The table below lists the mean nearest-neighbour distance and ionisation energy of 12 films with (101) faces, all calculated with HSE06 in the unnamed plane-wave code.

| crystal | crystal structure | film | mean nearest-neighbour distance (Å) | ionisation energy (eV) |
|---|---|---|---|---|
| GeO2(101) | P4_12_12 | 8.2 Å | 1.750 | 9.8 |
| TiO2(101) | I4_1/amd | 14.0 Å | 1.864 | 8.5 |
| CaWO4(101) | I4_1/a | 4.7 Å | 1.848 | 8.3 |
| SiO2(101) | rutile | 9.0 Å | 1.673 | 8.1 |
| LaNbO4(101) | I4_1/a | 4.9 Å | 1.907 | 7.7 |
| HfO2(101) | P4_2/nmc | 5.8 Å | 2.088 | 7.6 |
| CaMoO4(101) | I4_1/a | 9.5 Å | 1.853 | 7.2 |
| YVO4(101) | I4_1/a | 9.1 Å | 1.786 | 7.0 |
| SrAlGaSe4(101) | P4/nbm | 4.8 Å | 2.486 | 6.2 |
| Sr3Al2O6(101) | I4/mmm | 11.0 Å | 2.019 | 5.4 |
| Ba3Lu2O6(101) | I4/mmm | 4.2 Å | 2.232 | 4.8 |
| LaZnPO(101) | P4/nmm | 3.6 Å | 2.286 | 4.3 |

SiO2(101) has the smallest mean nearest-neighbour distance in the set, 1.673 Å, while that of SrAlGaSe4(101) is the largest, at 2.486 Å. Where the mean nearest-neighbour distance is larger, the ionisation energy is usually lower.

One pair that goes against it is TiO2(101) and YVO4(101). Although TiO2(101) has the larger mean nearest-neighbour distance, 1.864 Å compared with 1.786 Å, its ionisation energy of 8.5 eV is higher than the 7.0 eV of YVO4(101). LaNbO4(101) and CaMoO4(101) also go against the trend: LaNbO4(101) has the larger mean nearest-neighbour distance, 1.907 Å against 1.853 Å, yet its ionisation energy is higher than that of CaMoO4(101), 7.7 eV against 7.2 eV.